### Crystals of four elements and their Poisson's ratio and formation energy

For 13 crystals of four elements we ran MACE-MPA-0 calculations in MACE 0.3.16. The table shows the resulting Poisson's ratio and formation energy. The mean atomic mass column is not computed by the method. It is fixed by the formula of each crystal. Calculations of this kind do not tell us whether all of these crystals can actually be made. Some of them exist only on paper.

```
crystal     structure  Poisson's ratio  formation energy (eV/atom)  mean atomic mass (u)
Y2HfSiO7           Cm            0.346                      -3.502                  45.1
MgSc2GeO6      P2_1/c            0.271                      -2.948                  28.3
ScAl2GaN4        P3m1            0.306                      -1.224                  28.1
ZrTaCN           P3m1            0.271                      -1.076                  74.5
Cs2CuAuO2        C2/m            0.359                      -1.002                  93.1
Zr3HfSi3Ge         Pm            0.224                      -0.878                  76.1
Ti2Mo2CN3        Imm2            0.321                      -0.821                  42.7
ZrVCo2Si2      Pmn2_1            0.309                      -0.712                  52.7
Zn5HgSe3S3       P3m1            0.307                      -0.641                  71.7
Fe6CoNiB8          C2            0.246                      -0.344                  33.7
Sn4TeSe2S5         Cm            0.242                      -0.334                  76.7
Al2GaInSb4       Pmm2            0.295                      -0.152                  90.7
AlIn3Sb3N        P3m1            0.445                       0.123                  93.8
```

Sorting by Poisson's ratio does not bring any clear order into mean atomic mass for this set. Fe6CoNiB8 and Sn4TeSe2S5 almost match in Poisson's ratio, at 0.246 and 0.242, but differ clearly in mean atomic mass, at 33.7 u and 76.7 u.

Crystals that contain aluminium (3 of them) have a mean Poisson's ratio of 0.349, whereas the other crystals average 0.290. AlIn3Sb3N comes out on top in Poisson's ratio, at 0.445, while Zr3HfSi3Ge sits at the bottom with 0.224.